For 10 crystals that contain oxygen we have calculated the band gaps with LDA, using GPAW 26.7.0, and the results are collected in the following table. The starting point for these calculations was a set of structures already relaxed with PBE. Only the mean atomic mass stands apart from the calculated values, because it is determined by the formula. Calculations of this type leave open whether all the crystals listed can be made, and some of them have so far existed only on paper.

```
crystal    structure  band gap (eV)  mean atomic mass (u)
Ba2TeO          R-3m           0.82                 104.6
SrHf2SnO6     P4/mmm           2.85                  65.9
ZnCdO2        Pmc2_1           0.00                  52.4
ZrHfGe2O6     P4/mmm           1.31                  51.1
WMoO6           P4mm           0.00                  47.0
HfV2MoO8        Cmmm           0.00                  42.0
CuAgH2O2       P-4m2           0.00                  34.2
ZrTiO4         P-4m2           2.32                  33.8
VCoO4           Cmmm           0.00                  29.0
ScNbSi2O8      I-4m2           2.79                  26.8
```

A similar mean atomic mass does not guarantee a similar band gap. For CuAgH2O2 and ZrTiO4 the mean atomic mass is 34.2 u and 33.8 u, but the band gap is 0.00 eV and 2.32 eV. Comparing the mean atomic mass with the band gap, we find no clear pattern connecting the two for these crystals.